Calculated values of the formation energy, volume per atom and bulk modulus are reported for 13 crystals that contain lead. VASP was used throughout, with PBE as the method.

```json
[
  {"crystal": "BaNb2PbO6", "structure": "Fm-3m", "formation energy (eV/atom)": -2.4513, "volume per atom (Å³)": 13.79, "bulk modulus (GPa)": 174},
  {"crystal": "TaPbO3", "structure": "cubic perovskite", "formation energy (eV/atom)": -2.0486, "volume per atom (Å³)": 13.64, "bulk modulus (GPa)": 189},
  {"crystal": "Pb2BrClF2", "structure": "P4mm", "formation energy (eV/atom)": -1.7645, "volume per atom (Å³)": 22.34, "bulk modulus (GPa)": 35},
  {"crystal": "BaCa2PbO", "structure": "P4/mmm", "formation energy (eV/atom)": -1.3997, "volume per atom (Å³)": 27.33, "bulk modulus (GPa)": 43},
  {"crystal": "RbPbBr3", "structure": "cubic perovskite", "formation energy (eV/atom)": -1.3343, "volume per atom (Å³)": 42.75, "bulk modulus (GPa)": 19},
  {"crystal": "RuPbO3", "structure": "cubic perovskite", "formation energy (eV/atom)": -0.9315, "volume per atom (Å³)": 12.66, "bulk modulus (GPa)": 162},
  {"crystal": "SnPb3Se2S2", "structure": "Pmmm", "formation energy (eV/atom)": -0.5047, "volume per atom (Å³)": 28.13, "bulk modulus (GPa)": 50},
  {"crystal": "CdPbTe2", "structure": "R-3m", "formation energy (eV/atom)": -0.3410, "volume per atom (Å³)": 31.94, "bulk modulus (GPa)": 43},
  {"crystal": "AlPbAsSe", "structure": "P4/mmm", "formation energy (eV/atom)": -0.1706, "volume per atom (Å³)": 24.47, "bulk modulus (GPa)": 57},
  {"crystal": "NiPtRh2Pb8", "structure": "P422", "formation energy (eV/atom)": -0.0365, "volume per atom (Å³)": 23.13, "bulk modulus (GPa)": 75},
  {"crystal": "Si5PbC6", "structure": "P31m", "formation energy (eV/atom)": 0.0712, "volume per atom (Å³)": 11.58, "bulk modulus (GPa)": 188},
  {"crystal": "AgPb3", "structure": "Cu3Au type", "formation energy (eV/atom)": 0.0829, "volume per atom (Å³)": 28.46, "bulk modulus (GPa)": 45},
  {"crystal": "FeRu2Pb", "structure": "Heusler", "formation energy (eV/atom)": 0.3751, "volume per atom (Å³)": 15.72, "bulk modulus (GPa)": 184}
]
```

A tendency for the volume per atom to be smaller in crystals whose bulk modulus is higher can be seen in the table. An exception is found for SnPb3Se2S2 and Pb2BrClF2. The bulk modulus of SnPb3Se2S2 is higher (50 GPa against 35 GPa), yet its volume per atom is larger (28.13 Å³ against 22.34 Å³). The highest bulk modulus in the table is found for TaPbO3 (189 GPa), and the lowest for RbPbBr3 (19 GPa).